Calculations with PET-MAD-S 1.6 in UPET 0.3.1 gave the density and volume per atom of the 16 crystals that contain sulfur in this table. The formula alone fixes the mean atomic mass, so it is not a result of the calculations.

| crystal | structure | density (g/cm³) | volume per atom (Å³) | mean atomic mass (u) |
|---|---|---|---|---|
| Zn5Cd3Se3S5 | Cm | 4.8 | 22.8 | 66.3 |
| ZnCd3Te2S2 | Cmm2 | 5.3 | 28.4 | 90.2 |
| AgPbAsS3 | P2_1/c | 5.6 | 24.0 | 81.0 |
| Cd2Ag4GeSnS8 | Pm | 4.8 | 23.8 | 69.0 |
| Na2SrSiS4 | P-42c | 2.3 | 25.6 | 36.2 |
| Cs2TiAg2S4 | P4_2/mcm | 4.3 | 28.0 | 73.1 |
| RuSbS | P2_1/c | 7.6 | 18.5 | 85.0 |
| Mg3Zn6Cd3Se4S8 | Cm | 4.2 | 22.8 | 57.3 |
| Ge2SnTe2S | P3m1 | 5.6 | 27.4 | 91.9 |
| Mg2SeS | Pmmn | 3.5 | 19.1 | 39.9 |
| SiPb3S8 | R-3m | 5.1 | 24.6 | 75.5 |
| CdZnS2 | P6_3mc | 4.5 | 22.4 | 60.5 |
| Ga2TeS | Fmmm | 4.8 | 25.6 | 74.8 |
| ZnCdCu4Sn2S8 | P-42m | 4.7 | 20.6 | 57.9 |
| Na2PS3 | C2/m | 2.1 | 22.6 | 28.9 |
| ZrSiS | P4/nmm | 4.9 | 17.1 | 50.5 |

Where the mean atomic mass is higher, the density tends to be higher as well. Compare Cs2TiAg2S4 and ZrSiS: Cs2TiAg2S4 has the higher mean atomic mass (73.1 u, 50.5 u), but the lower density (4.3 g/cm³, 4.9 g/cm³). Density is mean atomic mass over volume per atom. The atoms of Cs2TiAg2S4 are heavier than those of ZrSiS, but its volume per atom, 28.0 Å³ against 17.1 Å³, is larger by more, so Cs2TiAg2S4 is the less dense. The highest density belongs to RuSbS, at 7.6 g/cm³, and the lowest density to Na2PS3, at 2.1 g/cm³.